**Crystals that contain niobium, calculated formation energy and net spin moment per atom**

In the table, 11 crystals that contain niobium are given with their formation energy and net spin moment per atom, which were obtained from PBE calculations in Quantum ESPRESSO. No calculation is needed for the mean atomic mass, which is given by the formula.

```
crystal             formation energy (eV/atom)  net moment per atom (μB)  mean atomic mass (u)
Nb2CoRu (P4/mmm)                         −0.12                      0.00                    86
TiNbPb2O6 (P4/mmm)                       −2.16                      0.01                    65
TiTa2NbO8 (Imm2)                         −2.70                      0.13                    53
NbRuO4 (Cmmm)                            −1.79                      0.17                    43
Ti2Nb3CrN6 (Cm)                          −1.15                      0.15                    43
TiNbVN3 (Imm2)                           −1.24                      0.11                    39
Nb3VO8 (P2/m)                            −2.52                      0.23                    38
NbV2RuO8 (C2/m)                          −2.12                      0.08                    35
TiNbV2O8 (Pm)                            −2.57                      0.23                    31
Ti2NbVO8 (C2/m)                          −2.76                      0.17                    31
Li2NbCr3O8 (R-3m)                        −2.20                      0.64                    28
```

The net spin moment per atom of Li2NbCr3O8, 0.64 μB, is the largest value in the table. At the other end, 0.00 μB is obtained for Nb2CoRu. When the crystals are compared by net spin moment per atom, those with the larger values are mostly found to have a lower mean atomic mass. An exception is found for NbRuO4 and NbV2RuO8: the net spin moment per atom of NbRuO4 is larger (0.17 μB against 0.08 μB), yet its mean atomic mass is higher (43 u against 35 u).